**Electron affinity, minimum direct gap and ionisation energy of films with (100) faces**

The 13 films with (100) faces in the table come with their electron affinity, minimum direct gap and ionisation energy. These are HSE06 results from VASP. The crystal structures were relaxed beforehand with PBEsol.

| crystal | crystal structure | film | electron affinity (eV) | minimum direct gap (eV) | ionisation energy (eV) |
|---|---|---|---|---|---|
| ZrTiO4(100) | Pmn2_1 | 3.9 Å | 2.770 | 5.906 | 8.666 |
| KLaTiO4(100) | P4/nmm | 3.8 Å | 1.315 | 5.054 | 6.213 |
| LiGaO2(100) | Pna2_1 | 8.1 Å | 3.235 | 3.608 | 6.827 |
| ZnCd2SeS2(100) | Imm2 | 4.1 Å | 3.276 | 3.214 | 6.490 |
| RbAuS(100) | – | 10 Å, Au at the surface | 1.923 | 2.919 | 4.832 |
| Mg5TeS4(100) | I-4m2 | 8.3 Å | 2.918 | 2.751 | 5.667 |
| Ba2SrS3(100) | – | 11 Å, Ba at the surface | 1.624 | 2.676 | 4.301 |
| CdPbS2(100) | Pmn2_1 | 3.9 Å | 3.432 | 2.149 | 5.582 |
| AgIO4(100) | I-42m | 10.4 Å | 6.032 | 1.821 | 7.804 |
| SiSn(100) | Imm2 | 8.4 Å, H-capped | 3.196 | 1.728 | 4.924 |
| ZrHfSe4(100) | I-4m2 | 10.5 Å | 5.065 | 1.500 | 6.239 |
| Al5SbAs4(100) | I-4m2 | 6.1 Å | 4.942 | 0.867 | 5.334 |
| Ge2Sb2Te5(100) | P-1 | 10.2 Å | 4.313 | 0.788 | 4.753 |

A larger minimum direct gap mostly goes with a smaller electron affinity here. Compare LiGaO2(100) (minimum direct gap 3.608 eV, electron affinity 3.235 eV) with Ba2SrS3(100) (minimum direct gap 2.676 eV, electron affinity 1.624 eV). Here the crystal with the larger minimum direct gap has the larger electron affinity. Likewise, AgIO4(100) and Ge2Sb2Te5(100) do not follow the tendency. The minimum direct gap is larger for AgIO4(100) (1.821 eV) than for Ge2Sb2Te5(100) (0.788 eV). The electron affinity of AgIO4(100) is nonetheless larger (6.032 eV vs. 4.313 eV).